# Overview of elastic constant C13, elastic constant C44 and minimum optical phonon frequency in crystals that contain nitrogen

MACE 0.3.16 calculations at the MACE-MPA-0 level provide the elastic constant C13, elastic constant C44 and minimum optical phonon frequency listed here for 17 crystals that contain nitrogen.

| crystal | structure | C13 (GPa) | C44 (GPa) | min. optical phonon at Γ (cm⁻¹) |
|---|---|---|---|---|
| Hf3Ge3N8 | P-6 | 71.0 | 22.99 | -115 |
| Co4Ni4CN | P4/mmm | 131.9 | 57.57 | 64 |
| VCoN2 | R-3m | 144.3 | 59.36 | -189 |
| Zn2Fe6BN | P4/mmm | 129.5 | 71.95 | 90 |
| VCr2WN4 | P3m1 | 171.3 | 97.04 | 53 |
| Sc2AlGa2N5 | R-3m | 93.0 | 99.09 | 76 |
| Nb4CS2N | P-3m1 | 132.9 | 101.74 | 79 |
| Zr2HfN3 | I4/mmm | 143.7 | 103.97 | 107 |
| ZrMoN2 | P6_3/mmc | 234.6 | 116.77 | 95 |
| ZrTaN2 | P-6m2 | 176.1 | 131.57 | 137 |
| ZrNb2WN4 | P3m1 | 220.1 | 133.93 | 80 |
| TaNb5N6 | P-62m | 248.2 | 134.76 | 164 |
| NbN | WC type | 252.7 | 138.14 | 525 |
| Hf3W2N5 | R-3m | 219.2 | 139.50 | 48 |
| YSc4InN6 | P4mm | 104.7 | 139.75 | 98 |
| HfTi2Ta2N5 | R3m | 238.3 | 146.66 | 25 |
| TaNb3C2N2 | R-3m | 281.1 | 170.02 | 21 |

Where the elastic constant C44 is higher, the elastic constant C13 tends to be higher too. Against the tendency, YSc4InN6 has a higher elastic constant C44 than VCr2WN4 (139.75 GPa against 97.04 GPa) and still an elastic constant C13 that is lower, 104.7 GPa against 171.3 GPa. Close in elastic constant C44 (138.14 GPa and 139.75 GPa), NbN and YSc4InN6 are clearly apart in elastic constant C13 (252.7 GPa and 104.7 GPa). For the phonon frequencies tabulated here, a negative sign marks an imaginary mode, and an imaginary mode shows that the structure is not stable in its present form.